This table brings together 8 crystals of space group Pmc2_1 that contain arsenic and their lattice parameter a, lattice parameter b and density. The numbers come from PBEsol calculations run in GPAW.

| crystal | a (Å) | b (Å) | density (g/cm³) |
|---|---|---|---|
| Co2AsP | 3.3355 | 5.6453 | 7.7 |
| CuAgAs2S2 | 3.8304 | 5.6616 | 5.1 |
| GaNi2As | 3.5202 | 5.6799 | 8.2 |
| Mn2AsP | 3.2491 | 5.9061 | 7.1 |
| Al2AsP | 3.9375 | 6.8181 | 3.1 |
| GaAlAs2 | 4.0161 | 6.9379 | 4.5 |
| AlInAs2 | 4.1432 | 7.1715 | 4.8 |
| ZrAsP | 3.5740 | 8.8680 | 6.3 |

As a rule of thumb, the lattice parameter a tends to be smaller where the density is higher. There are exceptions. Not every crystal fits, though. GaNi2As has a higher density than Mn2AsP (8.2 g/cm³ against 7.1 g/cm³), yet a larger lattice parameter a (3.5202 Å against 3.2491 Å).

AlInAs2 and Al2AsP also go against the trend: AlInAs2 has the higher density (4.8 g/cm³ against 3.1 g/cm³), yet its lattice parameter a of 4.1432 Å is larger than the 3.9375 Å of Al2AsP. If we split the table, the 3 crystals that contain aluminium come to a mean lattice parameter a of 4.0323 Å, against 3.5018 Å for all others.